## Computed values of density of states near the Fermi level and work function for films that contain silicon

The table below lists the density of states near the Fermi level and work function of 12 films that contain silicon. All values were calculated with PBEsol using SIESTA 5.4.2. Relaxation of the crystal structures had been carried out with r2SCAN before the present calculations were made.

\begin{tabular}{lrrrr}
\hline
crystal & crystal structure & film & DOS within 0.2 eV of the Fermi level (states/eV per atom) & work function (eV) \\
\hline
Si3C(11-20) & P3m1 & 5.1 Å & 0.504 & 5.06 \\
Cu2SiTe3(100) & Imm2 & 8.4 Å & 0.205 & 4.81 \\
W2MoSi5Ge(010) & Cm & 4.6 Å & 0.588 & 4.60 \\
Co2NiSi6(11-20) & P-3m1 & 3.8 Å & 0.515 & 4.59 \\
CoNi2Si6(100) & I4/mmm & 3.8 Å & 0.425 & 4.58 \\
TiNiSiGe(100) & Pmn2\_1 & 3.8 Å & 0.588 & 4.44 \\
TiNbSi2Ge2(100) & C2 & 8.5 Å & 0.529 & 4.15 \\
ScAuSi(11-20) & P-6m2 & 4.2 Å & 0.879 & 4.05 \\
V2SiC(11-20) & R-3m & 8.6 Å & 0.745 & 3.97 \\
CoNiSi2(010) & Pmc2\_1 & 11.5 Å & 0.493 & 3.97 \\
CaSi2(11-20) & R-3m & 3.9 Å & 0.479 & 3.35 \\
SrSi2(110) & I4\_1/amd & 10.9 Å & 0.390 & 3.07 \\
\hline
\end{tabular}

When the entries are compared, no systematic connection is found between the work function and the density of states near the Fermi level. The values of the density of states near the Fermi level extend from 0.205 states/eV per atom, obtained for Cu2SiTe3(100), up to 0.879 states/eV per atom, obtained for ScAuSi(11-20).